Below are 6 crystals with the rock-salt structure. Their minimum direct gaps come from calculations with PW91+SOC, run in FLEUR MaX-R8.1. A different method, PBEsol, was used to relax the structures first. Unlike the other columns, the mean atomic mass was not computed. It is simply read off from the formula.

| crystal | minimum direct gap (eV) | mean atomic mass (u) |
|---|---|---|
| AgI | 2.2 | 117 |
| KI | 3.7 | 83 |
| AgBr | 2.5 | 94 |
| CaS | 3.1 | 36 |
| KF | 6.4 | 29 |
| AgCl | 3.2 | 72 |

- On the whole, a larger minimum direct gap goes with a lower mean atomic mass in this table. A few crystals may not follow this.
- Not every pair fits. Compare KI (minimum direct gap 3.7 eV, mean atomic mass 83 u) with CaS (minimum direct gap 3.1 eV, mean atomic mass 36 u). The minimum direct gap is larger for KI, and yet the mean atomic mass is higher.
- The minimum direct gap is largest for KF (6.4 eV) and smallest for AgI (2.2 eV).
- The series AgCl 3.2 eV, AgBr 2.5 eV, AgI 2.2 eV follows one element down its group. Step by step, the minimum direct gap falls.